### Results: electron affinity, band gap and ionisation energy of sheets that contain tungsten

The table below lists the electron affinity, band gap and ionisation energy of 6 sheets that contain tungsten, as calculated with LDA in Quantum ESPRESSO. All structures were relaxed beforehand with PBE+D3(BJ), and these geometries were kept for the present calculations.

\begin{tabular}{lrrrr}
\hline
crystal & form & electron affinity (eV) & band gap (eV) & ionisation energy (eV) \\
\hline
WSe2 & 4 layers & 4.12 & 0.966 & 5.1 \\
WMoSe4 & 2 layers & 4.18 & 1.081 & 5.3 \\
WMoS4 & 3 layers & 4.49 & 0.972 & 5.5 \\
W2Se3S & 2 layers & 4.22 & 1.280 & 5.5 \\
WS2 & parallel, S over S & 4.15 & 1.604 & 5.8 \\
WMoO4 & single layer & 5.77 & 1.145 & 6.9 \\
\hline
\end{tabular}

The smallest band gap was calculated for WSe2, 0.966 eV, whereas WS2 reaches the largest band gap in the set, 1.604 eV. In general, the ionisation energy is higher where the band gap is larger. Compare WMoSe4 and WMoS4: the band gap is larger for WMoSe4 (1.081 eV against 0.972 eV), whereas the ionisation energy of WMoSe4 is lower (5.3 eV against 5.5 eV). This does not follow the tendency. Averaged over the 3 crystals that contain sulfur, the band gap is 1.285 eV. For the remaining crystals the mean is 1.064 eV.